Here 15 crystals that contain bismuth are set out with their elastic constant C12, maximum zone-centre phonon frequency without LO shift and elastic constant C13. None of these figures is measured: each was computed with SevenNet-0 in SevenNet.

| crystal | structure | C12 (GPa) | max. phonon at Γ, no LO shift (cm⁻¹) | C13 (GPa) |
|---|---|---|---|---|
| Pb2Bi | P6/mmm | 43.62 | 56 | 30 |
| Sc2PdPtBi2 | R3m | 81.23 | 169 | 79 |
| CuBiSe2 | R3m | 39.18 | 169 | 31 |
| GaIn2BiSe6 | R3 | 50.13 | 177 | 35 |
| Zr3Mn3Bi2 | R32 | 75.99 | 191 | 49 |
| InNi2CuBi | P3m1 | 84.09 | 208 | 63 |
| AlInBiSb | R3m | 28.91 | 254 | 26 |
| Cr6GaBi | P-6m2 | 89.48 | 277 | 91 |
| Sc2InBiN4 | P4/mmm | 94.60 | 377 | 118 |
| Li2Cu4BiAsO8 | P4mm | 65.89 | 503 | 45 |
| NiSnBi2O6 | R3 | 95.67 | 583 | 45 |
| FeSnBi2O6 | R3 | 100.18 | 597 | 47 |
| GaBiO3 | P6_3/mmc | 115.12 | 621 | 134 |
| Li2NbBiO6 | R-3 | 47.58 | 695 | 60 |
| Sc2AlBiO6 | P-6m2 | 217.43 | 836 | 109 |

The elastic constant C13 and the elastic constant C12 broadly rise together: the crystals with a higher elastic constant C13 are, for the most part, those with a higher elastic constant C12. This does not hold for every pair. Although the elastic constant C13 of Sc2PdPtBi2 (79 GPa) is higher than that of NiSnBi2O6 (45 GPa), the elastic constant C12 of Sc2PdPtBi2 is lower: 81.23 GPa against 95.67 GPa.

Likewise, InNi2CuBi has a higher elastic constant C13 than FeSnBi2O6 (63 GPa and 47 GPa respectively), while its elastic constant C12 is lower (84.09 GPa and 100.18 GPa). Splitting the table, the mean elastic constant C12 is 131.09 GPa for the 3 crystals that contain scandium and 69.65 GPa for the remaining ones. The highest elastic constant C12 in the table belongs to Sc2AlBiO6, at 217.43 GPa, and the lowest to AlInBiSb, at 28.91 GPa.